The table lists 16 crystals that contain molybdenum with their formation energy, volume per atom and density, calculated with rev-vdW-DF2 in VASP.

```
crystal,structure,formation energy (eV/atom),volume per atom (Å³),density (g/cm³)
MoO2,Fd-3m,-1.745,11.37,6.230
MoSnO5,P2_1/m,-1.875,12.65,5.524
CdMoSO6,P-42_1m,-1.537,13.28,4.675
VWMo2S8,P-6m2,-1.023,17.68,5.347
ReWMoS6,Cm,-0.798,17.73,6.851
PtMoSnS6,P3m1,-0.516,19.80,5.612
WMoSe3S,P2_1/m,-0.710,19.96,7.610
W3MoTe2SeS5,Pm,-0.694,20.39,7.749
WMo3Se8,Pmm2,-0.651,20.53,7.438
Ti2VMoSe8,P2/m,-0.850,20.58,5.880
MoPI,P6_3mc,-0.140,20.73,6.778
ReMoSe4,P2_1/m,-0.424,20.82,7.951
TaMoTe2S2,P3m1,-0.638,22.07,7.475
MoSnSe4,P2/m,-0.330,23.48,6.254
NbMo3Te6Se2,Cm,-0.387,24.48,7.372
WMoTe4,Pmn2_1,-0.160,25.88,8.450
```

Where the volume per atom is larger, the formation energy is mostly higher too. Against the tendency, the formation energy of Ti2VMoSe8 is lower than that of PtMoSnS6 (-0.850 eV/atom against -0.516 eV/atom), although Ti2VMoSe8 has the larger volume per atom (20.58 Å³ against 19.80 Å³). Ti2VMoSe8 and MoPI have nearly the same volume per atom (20.58 Å³ and 20.73 Å³) but clearly different formation energies (-0.850 eV/atom and -0.140 eV/atom).